Crystals that contain hydrogen and their shear modulus, bulk modulus and band gap

This table covers 13 crystals that contain hydrogen. For each, it gives the shear modulus, bulk modulus and band gap. We calculated them with PBE in SIESTA.

| crystal | structure | shear modulus (GPa) | bulk modulus (GPa) | band gap (eV) |
|---|---|---|---|---|
| ZrH2 | I4/mmm | 30.7 | 135 | 0.0 |
| CuH | wurtzite | 34.7 | 114 | 0.6 |
| LuH2 | fluorite | 61.9 | 92 | 0.0 |
| NaZn2CuH6 | Fm-3m | 6.8 | 62 | 0.0 |
| Mg2AsH | P4/mmm | 39.0 | 58 | 0.0 |
| ScH2F | P4/mmm | 27.3 | 56 | 2.2 |
| LaH2F | P4/mmm | 12.8 | 37 | 2.1 |
| Li2PtH4 | I4/mmm | 16.1 | 30 | 1.9 |
| LiH | P6_3/mmc | 21.9 | 30 | 2.0 |
| NaHF2 | R-3m | 11.8 | 29 | 6.8 |
| NaLiSiH6 | F-43m | 19.5 | 28 | 1.4 |
| Na3LiH4 | Pm-3m | 22.4 | 25 | 3.5 |
| KNaH2 | P4/mmm | 13.2 | 17 | 2.5 |

Crystals with a larger band gap mostly have a lower bulk modulus. ScH2F and NaLiSiH6 go against this trend. ScH2F has the larger band gap of the two, 2.2 eV against 1.4 eV. Yet its bulk modulus is higher: 56 GPa against 28 GPa. Band gaps calculated with PBE are usually smaller than measured ones.